**Calculated density and volume per atom of crystals that contain copper**

Listed here are 9 crystals that contain copper together with their density and volume per atom, which were computed with SevenNet-l3i5 using SevenNet 0.13.0. Unlike the other columns, the mean atomic mass is derived from the formula rather than calculated.

| crystal | structure | density (g/cm³) | mean atomic mass (u) | volume per atom (Å³) |
|---|---|---|---|---|
| InCuO2 | R-3m | 6.2 | 53 | 14.188 |
| CdCu2SiTe4 | Ama2 | 5.6 | 97 | 28.658 |
| NiCu | R-3m | 9.1 | 61 | 11.200 |
| Cu3Pt | R-3m | 12.1 | 96 | 13.188 |
| CuAgGeSe3 | Cm | 5.4 | 80 | 24.428 |
| CoCuRu2 | Pmmm | 10.7 | 81 | 12.616 |
| NiCu2Se3 | P-6m2 | 6.0 | 70 | 19.627 |
| ZnCu2SiS4 | Pmn2_1 | 3.9 | 44 | 18.335 |
| V2CuAuSe4 | P-6m2 | 7.1 | 85 | 19.725 |

The density and the volume per atom tend to move in opposite directions: where the density is higher, the volume per atom is mostly smaller. This is not without exceptions. CdCu2SiTe4, whose density of 5.6 g/cm³ is higher than that of ZnCu2SiS4 (3.9 g/cm³), has a volume per atom of 28.658 Å³, which is larger than the 18.335 Å³ of ZnCu2SiS4. Although CdCu2SiTe4 has the larger volume per atom, it is the denser of the two because its atoms are heavier on average, at 97 u against 44 u for ZnCu2SiS4. Density is the mean atomic mass divided by the volume per atom, so this difference in mass accounts for the result. The volume per atom ranges from 11.200 Å³ for NiCu up to 28.658 Å³ for CdCu2SiTe4.